For 15 single layers, the band gap and electron affinity were calculated with PBEsol+D3(BJ) using GPAW and are given below. Before these calculations, all structures had been relaxed with PBEsol.

| crystal | band gap (eV) | electron affinity (eV) |
|---|---|---|
| AgBiCl4 | 1.45 | 4.568 |
| BiSb3TeSe5 | 0.58 | 4.697 |
| Sb4Se5S | 0.97 | 4.593 |
| GeP | 1.55 | 4.067 |
| NaAgBi2Cl8 | 1.41 | 4.652 |
| AgI | 2.26 | 3.229 |
| GaSe | 2.13 | 3.502 |
| Na2SnH6Se6 | 1.95 | 3.440 |
| AgBr | 1.96 | 4.382 |
| GaTe | 1.54 | 3.541 |
| Sb2S3 | 1.28 | 4.686 |
| AgCl | 1.98 | 4.868 |
| BiSb3Se6 | 0.57 | 4.752 |
| BiSb3Te6 | 0.79 | 4.125 |
| Na2SnH6S6 | 2.70 | 2.951 |

The electron affinity ranges from 2.951 eV for Na2SnH6S6 to 4.868 eV for AgCl. Crystals with a larger band gap mostly have a smaller electron affinity.

AgCl does not follow this tendency: its band gap is larger than that of BiSb3Te6 (1.98 eV compared with 0.79 eV), yet its electron affinity is larger (4.868 eV compared with 4.125 eV). With nearly equal band gap, 1.95 eV for Na2SnH6Se6 and 1.98 eV for AgCl, the two crystals still differ clearly in electron affinity, 3.440 eV compared with 4.868 eV. Of the crystals in the table, 3 contain chlorine. Their mean electron affinity is 4.696 eV, while the others average 3.997 eV.